Calculated minimum direct gaps are given for 7 crystals of space group Pnma that contain oxygen. The calculations used PBE and were run in VASP 6.6.1. The crystal structures had been relaxed with PBEsol before these calculations. The column of mean atomic mass is included for reference and is determined by composition alone.

| crystal | mean atomic mass (u) | minimum direct gap (eV) |
|---|---|---|
| Ba2SiO4 | 52.4 | 4.92 |
| Ba2GeO4 | 58.8 | 4.33 |
| SrHfO3 | 62.8 | 4.32 |
| Sc2SnO5 | 36.1 | 3.09 |
| Ba2SnO4 | 65.3 | 2.94 |
| K2SnO3 | 40.8 | 2.35 |
| In2SnO5 | 53.5 | 1.07 |

The minimum direct gap ranges from 1.07 eV for In2SnO5 to 4.92 eV for Ba2SiO4. In these data the mean atomic mass is not a useful indicator of the minimum direct gap. Replacing one element by the next one down its group reduces the minimum direct gap at every step: Ba2SiO4 4.92 eV, Ba2GeO4 4.33 eV, Ba2SnO4 2.94 eV. The mean minimum direct gap is 2.36 eV over the 4 crystals that contain tin and 4.52 eV over all other entries.